Here we give the electronic permittivity, elastic constant C11 and bulk modulus of 13 crystals of three elements. The values come from PBEsol calculations in VASP.

```
crystal               electronic relative permittivity  C11 (GPa)  bulk modulus (GPa)
B6PN5 (R3)                                       5.665     754.16               316.9
Si4GeC5 (I-4)                                    7.286     416.55               213.9
YInN2 (R-3m)                                     8.825     327.65               172.2
LiNbO2 (P6_3/mmc)                                8.538     445.97               165.6
Sc2CdO4 (spinel)                                 4.632     203.44               153.4
LiGaC (half-Heusler)                             8.680     340.48               128.5
CdZnS2 (P-4m2)                                   6.269     108.50                69.6
LiBiO3 (R-3)                                     5.072     165.68                65.5
Mg3HgS4 (P-4m2)                                  5.110      89.33                58.6
BaPbF6 (R-3m)                                    2.706      80.60                51.8
Na3BrCl2 (P-6m2)                                 2.694      39.70                24.3
InPO4 (P3_121)                                   2.977      26.82                18.8
K4TiSe4 (P-43m)                                  4.042      35.82                17.8
```

As a rule, the electronic permittivity is higher where the elastic constant C11 is higher. The rule does not always hold. YInN2 and B6PN5 are a counterexample. With 754.16 GPa against 327.65 GPa, B6PN5 has the higher elastic constant C11. But its electronic permittivity is lower: 5.665, against 8.825 for YInN2.

The same happens with Sc2CdO4 and CdZnS2. Here Sc2CdO4 has the higher elastic constant C11 (203.44 GPa, while CdZnS2 has 108.50 GPa). Still, Sc2CdO4 has the lower electronic permittivity: 4.632 against 6.269. The electronic permittivity is highest for YInN2 (8.825) and lowest for Na3BrCl2 (2.694).